Calculated mean nearest-neighbour distance and density are given for 16 crystals with the half-Heusler structure, using MACE-MPA-0 as implemented in MACE. Mean atomic masses follow directly from the chemical formulae and were not computed.

```
crystal  mean nearest-neighbour distance (Å)  mean atomic mass (u)  density (g/cm³)
LiMgP                                   2.59                  20.7            1.924
LiAlSi                                  2.56                  20.7            1.993
ZrSeO                                   2.62                  62.1            5.610
AlCoCu                                  2.40                  49.8            5.807
TiFeSb                                  2.57                  75.2            7.163
TbMgPb                                  3.04                 130.1            7.482
ZrPdSn                                  2.77                 105.5            8.048
HfSeO                                   2.58                  91.2            8.610
YRuBi                                   2.89                 133.0            8.926
HoNiSb                                  2.75                 115.1            8.959
AlGaPt                                  2.58                  97.3            9.137
TiPtSn                                  2.70                 120.6            9.937
MnIrSb                                  2.65                 123.0           10.735
TiPtPb                                  2.75                 150.0           11.700
NiCuPt                                  2.44                 105.8           11.742
ErPtBi                                  2.89                 190.4           12.715
```

A higher mean atomic mass mostly goes with a larger mean nearest-neighbour distance, though not in every case. This does not hold for NiCuPt and LiMgP: NiCuPt has the higher mean atomic mass (105.8 u against 20.7 u), but its mean nearest-neighbour distance is smaller (2.44 Å against 2.59 Å). With 3.04 Å, the mean nearest-neighbour distance of TbMgPb is the largest in the set. At the other end, AlCoCu has 2.40 Å.